For each of the 9 crystals of space group Cmcm below, the shear modulus and minimum optical phonon frequency were calculated with MACE-MPA-0, using MACE.

| crystal | shear modulus (GPa) | min. optical phonon at Γ (cm⁻¹) |
|---|---|---|
| Ta2NbC3 | 206.0 | 112.8 |
| Fe2NiB3 | 135.3 | 145.5 |
| Al2SnO5 | 78.9 | 120.8 |
| AlPtRu | 64.4 | 54.3 |
| AlNiRu | 58.0 | 78.3 |
| Ni2CuSn | 54.1 | 85.1 |
| SrCoSO | 30.1 | 20.9 |
| Cu2AgSn | 17.7 | 48.4 |
| Na2TeO4 | 16.1 | 17.2 |

Where the shear modulus is higher, the minimum optical phonon frequency is usually higher too, although the relation is not strict. AlPtRu does not follow this pattern: its shear modulus is higher than that of Ni2CuSn (64.4 GPa against 54.1 GPa), yet its minimum optical phonon frequency is lower (54.3 cm⁻¹ against 85.1 cm⁻¹). Of the crystals listed, Fe2NiB3 has the highest minimum optical phonon frequency (145.5 cm⁻¹) and Na2TeO4 the lowest (17.2 cm⁻¹).